### Mean nearest-neighbour distance, lattice parameter b and lattice parameter c of selected crystals of space group Cmmm that contain silicon

For 9 crystals of space group Cmmm that contain silicon we give the mean nearest-neighbour distance, lattice parameter b and lattice parameter c. All values were computed with PW91 using GPAW.

```
crystal  mean nearest-neighbour distance (Å)  b (Å)  c (Å)
SnSiO4                                  1.86  6.494   2.97
TiSi                                    2.64  4.217   3.81
ZrSi                                    2.74  4.859   3.83
HfSi                                    2.72  4.831   3.79
SiGeO4                                  1.83  6.199   2.81
TiSiO4                                  1.84  6.361   2.81
TaSi                                    2.60  4.718   3.78
HfSiO4                                  1.87  6.581   2.98
ZrSiO4                                  1.87  6.603   2.98
```

No monotonic trend in the lattice parameter c appears down the group in TiSi 3.81 Å, ZrSi 3.83 Å, HfSi 3.79 Å. The lattice parameter c and the mean nearest-neighbour distance tend to rise together. TiSi and HfSi go against this: TiSi has the larger lattice parameter c (3.81 Å against 3.79 Å), yet its mean nearest-neighbour distance is smaller (2.64 Å against 2.72 Å). Averaged over the 5 crystals that contain oxygen, the lattice parameter c is 2.91 Å, against 3.80 Å for the rest.